**Table of minimum direct gaps for crystals of three elements**

We calculated the minimum direct gaps of 9 crystals of three elements with LDA. The calculations were run in SIESTA, and the results are collected in the table below. Before these calculations, the structures had been relaxed with another method, PBEsol. The mean atomic mass is not a result of the calculations. It follows directly from the chemical formula.

```
crystal           mean atomic mass (u)  minimum direct gap (eV)
Si2N2O (Cmc2_1)                     20                     5.12
CaCO3 (R-3c)                        20                     4.95
HfGeO4 (I4_1/a)                     53                     4.20
Si3Ge3N8 (R3)                       30                     3.23
Mg2SeS (R-3m)                       40                     2.57
K5AgSe3 (P-62m)                     60                     1.02
ZrGeO4 (P-4m2)                      38                     0.93
SiGe5C6 (P31m)                      39                     0.72
Al2InSb3 (I-4m2)                    89                     0.70
```

- Of the crystals listed, Si2N2O has the largest minimum direct gap, at 5.12 eV, and Al2InSb3 has the smallest minimum direct gap, at 0.70 eV.
- The mean atomic mass and the minimum direct gap tend to run in opposite directions here. Where the mean atomic mass is higher, the minimum direct gap is mostly smaller.
- Compare HfGeO4 with ZrGeO4: the mean atomic mass of HfGeO4 is higher (53 u against 38 u), while its minimum direct gap is larger (4.20 eV against 0.93 eV). This runs against the tendency.
- Of the crystals listed, 4 contain oxygen. Their mean minimum direct gap is 3.80 eV, while that of the others is 1.65 eV.